Table of mean nearest-neighbour distance, Grüneisen parameter and density: crystals of space group P4/mmm

We calculated mean nearest-neighbour distance, Grüneisen parameter and density for 8 crystals of space group P4/mmm with PBEsol, running Quantum ESPRESSO 7.5. The values follow. Mean atomic mass needs no calculation and is derived from the formula.

| crystal | mean nearest-neighbour distance (Å) | mean atomic mass (u) | Grüneisen parameter at 300 K | density (g/cm³) |
|---|---|---|---|---|
| Ba2TeSe | 3.38 | 120 | 1.582 | 5.152 |
| NbRh | 2.77 | 98 | 2.241 | 10.611 |
| La2AsP | 3.02 | 96 | 1.485 | 5.764 |
| Sr2TeSe | 3.21 | 95 | 1.565 | 4.797 |
| Ca2TeSe | 3.05 | 72 | 1.600 | 4.201 |
| SrCa | 4.02 | 64 | 1.018 | 2.303 |
| Mg4GePb | 2.83 | 63 | 1.452 | 4.361 |
| Sc2AsP | 2.67 | 49 | 1.480 | 4.291 |

At the ends of the Grüneisen parameter range stand SrCa, with 1.018, and NbRh, with 2.241. A higher mean atomic mass tends to go with a larger Grüneisen parameter, though not without exceptions. The tendency fails for La2AsP and Ca2TeSe: mean atomic mass 96 u against 72 u, Grüneisen parameter 1.485 against 1.600. The crystal with the higher mean atomic mass, La2AsP, has the smaller Grüneisen parameter. Grüneisen parameter values of 1.018 for SrCa and 1.480 for Sc2AsP give another exception: the Grüneisen parameter of SrCa is smaller, although its mean atomic mass is higher (64 u against 49 u). In the series Ca2TeSe 1.600, Sr2TeSe 1.565, Ba2TeSe 1.582, one element moves down its group, and the Grüneisen parameter does not change in one direction.